## Maximum atomic spin moment and maximum gap near the Fermi level across point defects in crystals that contain lutetium

Here are calculated maximum atomic spin moment and maximum gap near the Fermi level for 8 point defects in crystals that contain lutetium. The calculations were done with PBE in VASP 6.6.1.

| crystal | crystal structure | defect | max. spin moment of an atom (μB) | max. gap near the Fermi level (eV) |
|---|---|---|---|---|
| LuF3 | P-3c1 | F vacancy (next to 9 F and 3 Lu), cell of 23 atoms | 0.2 | 5.4 |
| LuBO3 | R-3c | Si-doped, cell of 30 atoms | 0.2 | 2.7 |
| RbLuSe2 | R-3m | As-doped, cell of 28 atoms | 0.3 | 1.7 |
| NaLuO2 | I4_1/amd | Pb-doped, cell of 32 atoms | 0.3 | 2.2 |
| La2Lu2Y2O9 | P3m1 | N-doped, cell of 45 atoms | 0.4 | 3.4 |
| LuYSi2O7 | C2 | 4.76% N | 0.5 | 3.4 |
| LuGaIn2O6 | R3 | N-doped, cell of 40 atoms | 0.5 | 0.8 |
| LuScTa2O8 | C2 | Ta vacancy (site 2 of 2), cell of 23 atoms | 0.9 | 3.2 |

I see no clear relation between maximum atomic spin moment and maximum gap near the Fermi level in this table.